## Calculated density of states near the Fermi level and work function of films that contain titanium

In what follows, 10 films that contain titanium are compared by their density of states near the Fermi level and work function, all calculated with LDA in VASP 6.6.1. The crystal structures had been relaxed with PBE before these calculations.

| crystal | crystal structure | film | DOS within 0.2 eV of the Fermi level (states/eV per atom) | work function (eV) |
|---|---|---|---|---|
| TiTaRe2(110) | Heusler | 6.7 Å | 1.181 | 5.0 |
| Ti2O(11-20) | CdI2 type | 6.0 Å | 1.075 | 3.4 |
| TiPtSi2(010) | Pmc2_1 | 4.7 Å | 0.830 | 5.0 |
| TiSi2(100) | Fddd | 6.0 Å | 0.736 | 4.2 |
| Ti2O3(0001) | R-3c | 4.7 Å | 0.654 | 3.8 |
| TiNbSi4(110) | F222 | 6.3 Å | 0.652 | 4.4 |
| TiGe2(010) | Fddd | 10.8 Å | 0.558 | 4.8 |
| TiSiN2(11-20) | R-3m | 4.2 Å | 0.546 | 4.3 |
| TiSiGe(010) | Imm2 | 8.7 Å | 0.455 | 4.5 |
| ZrTi2N3(001) | Immm | 9.3 Å | 0.372 | 3.8 |

Judging from this table, the work function says little about the density of states near the Fermi level.